Computed band gaps for a set of crystals with the half-Heusler structure

Listed below are 8 crystals with the half-Heusler structure together with their band gaps, as calculated with SCAN in VASP. The mean atomic mass is not a result of the calculations. It follows directly from the chemical formula.

```
crystal  band gap (eV)  mean atomic mass (u)
LiMgN             3.01                 15.08
LiMgP             1.92                 20.74
LiMgAs            1.76                 35.39
HfNiSi            0.88                 88.42
ScAuGe            0.53                104.85
PtRhSi            0.00                108.69
PdPtSi            0.00                109.86
YPtGe             0.00                118.87
```

- The mean atomic mass and the band gap broadly run against each other: where the mean atomic mass is higher, the band gap is usually smaller.
- A useful split is between the 3 crystals that contain magnesium and the others. The mean band gap is 2.23 eV for the former and 0.28 eV for the latter.
- A clear group trend appears in LiMgN 3.01 eV, LiMgP 1.92 eV, LiMgAs 1.76 eV, where the band gap decreases step by step as one element moves down its group.